**Computed mean nearest-neighbour distance and density for crystals of four elements**

Values for mean nearest-neighbour distance and density of 12 crystals of four elements come from PET-OMat-S calculations run in UPET. The mean atomic mass is not a computed result, it follows from the formula.

| crystal | structure | mean nearest-neighbour distance (Å) | density (g/cm³) | mean atomic mass (u) |
|---|---|---|---|---|
| La2AlFeSe6 | Fm-3m | 2.617 | 5.989 | 83 |
| GaInAg2Te4 | I-4 | 2.737 | 5.663 | 114 |
| LaIr3SiGe | P-6m2 | 2.618 | 12.869 | 136 |
| Cd3Hg3TeS5 | P3m1 | 2.602 | 6.039 | 102 |
| Ag2GePbO4 | P-6m2 | 2.114 | 6.985 | 70 |
| ZrHf2TiN4 | C2/m | 2.215 | 10.092 | 69 |
| MnInNiAu | P4/nmm | 2.708 | 10.874 | 106 |
| Cd4TeSe2S | P1 | 2.652 | 5.233 | 96 |
| Tl2CuPb2O6 | I4/mmm | 2.122 | 9.625 | 89 |
| LaPb2BiO6 | R-3 | 2.269 | 8.294 | 86 |
| Ti3CrMoN5 | I4mm | 2.079 | 6.293 | 36 |
| ScGaIn2N4 | R-3m | 2.254 | 7.006 | 50 |

Where the mean atomic mass is higher, the mean nearest-neighbour distance is mostly larger as well. An exception: LaIr3SiGe has a higher mean atomic mass than MnInNiAu (136 u, 106 u), and still its mean nearest-neighbour distance is smaller (2.618 Å, 2.708 Å). The mean nearest-neighbour distance ranges from 2.079 Å for Ti3CrMoN5 to 2.737 Å for GaInAg2Te4.